VASP calculations at the SCAN level gave the minimum direct gaps of 15 crystals that contain indium shown in the table. The crystal structures had been relaxed with PBE+D3(BJ) before these calculations. Values of the mean atomic mass follow from the composition and were not obtained from the calculations.

\begin{tabular}{lrrr}
\hline
crystal & structure & minimum direct gap (eV) & mean atomic mass (u) \\
\hline
InS & C2/m & 1.79 & 73.4 \\
InSe & C2/m & 1.33 & 96.9 \\
InAuCl4 & C2/m & 1.27 & 75.6 \\
GaIn3S4 & Cm & 1.11 & 67.8 \\
In2SeS & P6\_3mc & 0.86 & 85.2 \\
Ga5In3TeSe7 & Cm & 0.76 & 85.8 \\
Ga2In2Se3S & P3m1 & 0.68 & 79.8 \\
GaIn3Se2S2 & P3m1 & 0.65 & 79.5 \\
InCuBr4 & C2/m & 0.65 & 83.0 \\
GaInSe2 & R3m & 0.62 & 85.6 \\
InSe & R3m & 0.59 & 96.9 \\
In4Te2SeS & Pm & 0.52 & 103.2 \\
Ga3InTe4 & P3m1 & 0.45 & 104.3 \\
InTe & C2/m & 0.37 & 121.2 \\
In4Te2SeS & P3m1 & 0.28 & 103.2 \\
\hline
\end{tabular}

Crystals with a higher mean atomic mass mostly have a smaller minimum direct gap. InSe (C2/m) has a higher mean atomic mass than GaIn3Se2S2 (96.9 u against 79.5 u), but its minimum direct gap is larger (1.33 eV against 0.65 eV). For the 5 crystals that contain tellurium, the mean minimum direct gap is 0.48 eV. The rest have a mean of 0.96 eV. The minimum direct gap decreases steadily along InS 1.79 eV, InSe (C2/m) 1.33 eV, InTe 0.37 eV, in which a single element is replaced by the heavier members of its group.